We calculated the work function, surface energy and mean nearest-neighbour distance of 15 films that contain arsenic with PBEsol, using VASP 6.6.1, and collected the results in the table below.

| crystal | crystal structure | film | work function (eV) | surface energy (J/m²) | mean nearest-neighbour distance (Å) |
|---|---|---|---|---|---|
| In3Sb2As(10-10) | P-3m1 | 10.6 Å | 4.33 | 0.6 | 2.833 |
| In2WMoAs2(100) | C2/m | 9.3 Å | 4.13 | 0.5 | 2.661 |
| AlInSbAs(11-20) | R3m | 7.8 Å | 4.00 | 0.4 | 2.646 |
| BaPdAs(11-20) | P-6m2 | 4.3 Å | 3.53 | 0.9 | 2.627 |
| SrLaPd4As4(010) | C2/m | 6.5 Å | 3.95 | 1.1 | 2.602 |
| SrPd2As2(100) | I4/mmm | 8.7 Å | 3.97 | 0.9 | 2.599 |
| TaAs(110) | I4_1md | 6.1 Å | 4.16 | 2.1 | 2.563 |
| ZrHfAs4(100) | Pmn2_1 | 3.7 Å | 4.54 | 1.1 | 2.559 |
| WAs(110) | I4_1md | 4.7 Å | 4.76 | 1.3 | 2.548 |
| PtAs(11-20) | NiAs type | 5.8 Å | 5.11 | 0.9 | 2.503 |
| TaAsP(100) | C2/m | 4.0 Å | 5.18 | 1.3 | 2.501 |
| Nb6AsP5(010) | Imm2 | 15.0 Å | 4.68 | 2.9 | 2.484 |
| Ga3SbAsP(010) | Imm2 | 6.1 Å | 4.79 | 0.7 | 2.435 |
| ZnNiAs2Te2(100) | Pmn2_1 | 6.5 Å | 4.51 | 0.4 | 2.416 |
| B3SbAs2(010) | Imm2 | 5.2 Å | 5.09 | 1.6 | 2.092 |

The largest work function in the table belongs to TaAsP(100) (5.18 eV), and the smallest to BaPdAs(11-20) (3.53 eV). Broadly speaking, the crystals whose work function is larger are the ones whose mean nearest-neighbour distance is smaller. One exception is In3Sb2As(10-10) compared with SrLaPd4As4(010): In3Sb2As(10-10) has the larger work function of the two (4.33 eV against 3.95 eV), yet its mean nearest-neighbour distance is larger (2.833 Å against 2.602 Å). The 3 crystals that contain palladium have a mean work function of 3.82 eV, compared with 4.61 eV for the others.